Using VASP at the r2SCAN level, I obtained the outward shift of the neighbours, defect formation energy and gap between filled and empty levels of 11 point defects in crystals that contain magnesium, as listed below.

| crystal | crystal structure | defect | mean outward shift of neighbours (Å) | defect formation energy (eV) | gap between filled and empty levels (eV) |
|---|---|---|---|---|---|
| Ba3MgNb2O9 | P-3m1 | Ba vacancy (site 1 of 2), cell of 29 atoms | 0.02 | 10.021 | 0.000 |
| Mg2Hf3O8 | P6_3mc | Mg vacancy (4-fold site), cell of 25 atoms | 0.22 | 8.635 | 1.036 |
| MgNiO2 | R-3m | O vacancy, cell of 27 atoms | -0.01 | 5.579 | 0.000 |
| MgRh2O4 | spinel | O vacancy, cell of 27 atoms | -0.08 | 3.567 | 1.161 |
| MgZn2CdO4 | Pm | Cd-on-Mg antisite, cell of 32 atoms | 0.20 | 3.413 | 1.042 |
| Mg2Cd2TeSe3 | Pmm2 | Cd-on-Te antisite, cell of 32 atoms | -0.05 | 3.240 | 1.129 |
| MgZnCd4Se6 | Cm | Se vacancy (site 5 of 6), cell of 35 atoms | -0.33 | 2.761 | 1.866 |
| MgZn2O3 | Cmc2_1 | Zn-on-Mg antisite, cell of 24 atoms | 0.02 | 2.524 | 1.761 |
| Mg2Si | antifluorite | Si-on-Mg antisite, cell of 24 atoms | -0.10 | 2.486 | 0.000 |
| Mg2SeS | R3m | Se-on-S antisite (site 2 of 2), cell of 32 atoms | 0.08 | 0.348 | 3.488 |
| MgZnO2 | R3m | Mg-on-Zn antisite, cell of 28 atoms | -0.02 | -2.462 | 2.461 |

- The defect formation energy and the gap between filled and empty levels tend to move in opposite directions: where the defect formation energy is higher, the gap between filled and empty levels is mostly smaller.
- The tendency does not hold for the O vacancy in MgRh2O4 and the Si-on-Mg antisite in Mg2Si: although the defect formation energy of the O vacancy in MgRh2O4 (3.567 eV) is higher than that of the Si-on-Mg antisite in Mg2Si (2.486 eV), the gap between filled and empty levels of the O vacancy in MgRh2O4 (1.161 eV) is larger than that of the Si-on-Mg antisite in Mg2Si (0.000 eV).
- In this table the Ba vacancy in Ba3MgNb2O9 has the highest defect formation energy, 10.021 eV, and the Mg-on-Zn antisite in MgZnO2 the lowest, -2.462 eV.

The defect energies are for neutral defects, with atoms exchanged with the pure elements.